### Band gap and effective electron mass of crystals of four elements

For 11 crystals of four elements, band gap and effective electron mass were calculated with LDA, using VASP. The table gives the results. All crystals were relaxed with r2SCAN first. The mean atomic mass is not a calculated result. It follows from the formula. With LDA, calculated band gaps tend to come out below measured values.

| crystal | structure | band gap (eV) | electron mass (mₑ) | mean atomic mass (u) |
|---|---|---|---|---|
| MgCd2HgSe4 | Cm | 0.4 | 0.048 | 95.70 |
| Mg2ZnC3N6 | C2/m | 2.8 | 0.925 | 19.51 |
| Cd12TeSeS10 | P1 | 0.5 | 0.083 | 78.17 |
| YGaIn4N6 | Cm | 0.6 | 0.106 | 58.50 |
| Ba2SrTi3O9 | Pm | 1.9 | 0.658 | 43.32 |
| ZrAl2PbO6 | P4/mmm | 1.8 | 0.688 | 44.84 |
| Y4Hf3SnO14 | R-3m | 3.5 | 0.638 | 56.08 |
| Ba2CaTi3O9 | P-3m1 | 1.7 | 0.555 | 40.16 |
| Sc2AlGaN4 | I-4 | 2.6 | 1.809 | 30.33 |
| ZrTiGe2O6 | P4/mmm | 1.5 | 0.287 | 38.03 |
| ScInW2O8 | P-3m1 | 3.3 | 1.161 | 54.62 |

Sorting by band gap brings out a trend. A larger band gap generally means a larger effective electron mass. Y4Hf3SnO14 and Sc2AlGaN4 go against this. Y4Hf3SnO14 has the larger band gap (3.5 eV against 2.6 eV), yet its effective electron mass is smaller: 0.638 mₑ against 1.809 mₑ. The effective electron mass ranges from 0.048 mₑ for MgCd2HgSe4 to 1.809 mₑ for Sc2AlGaN4.